Computed values: substitution energy and density of states near the Fermi level of sulfur-doped crystals

Each row is one of 10 sulfur-doped crystals. The substitution energy and density of states near the Fermi level come from calculations with r2SCAN. The program was VASP.

\begin{tabular}{lrrrr}
\hline
crystal & crystal structure & defect & substitution energy (eV) & DOS within 0.4 eV of the Fermi level (states/eV per atom) \\
\hline
Rb3As & P6\_3/mmc & S-doped, cell of 24 atoms & -1.282 & 0.138 \\
KB6 & Pm-3m & S-doped, cell of 28 atoms & -1.264 & 0.110 \\
Zr2As3Se & P4mm & S-doped, cell of 24 atoms & -0.248 & 0.209 \\
Ag4TeSe5 & I4/m & S-doped, cell of 30 atoms & 0.078 & 0.459 \\
PdTe & NiAs type & S-doped, cell of 32 atoms & 0.581 & 0.519 \\
InPd5P & P4/mmm & S-doped, cell of 28 atoms & 1.238 & 0.247 \\
ZrTa5C6 & P-3m1 & S-doped, cell of 48 atoms & 1.327 & 0.271 \\
Mn2B & I4/mcm & S-doped, cell of 24 atoms & 1.947 & 1.033 \\
RuO2 & P4\_2/mnm & S-doped, cell of 24 atoms & 2.610 & 0.579 \\
NbO & Pm-3m & S-doped, cell of 24 atoms & 4.286 & 0.382 \\
\hline
\end{tabular}

- Of all the crystals here, S-doped NbO has the highest substitution energy: 4.286 eV. At the other end sits S-doped Rb3As, with -1.282 eV.
- Here density of states near the Fermi level and substitution energy mostly rise together. A higher density of states near the Fermi level usually comes with a higher substitution energy.
- S-doped Ag4TeSe5 and S-doped InPd5P break the pattern. With 0.459 states/eV per atom against 0.247 states/eV per atom, S-doped Ag4TeSe5 has the higher density of states near the Fermi level. Its substitution energy of 0.078 eV is lower than the 1.238 eV of S-doped InPd5P.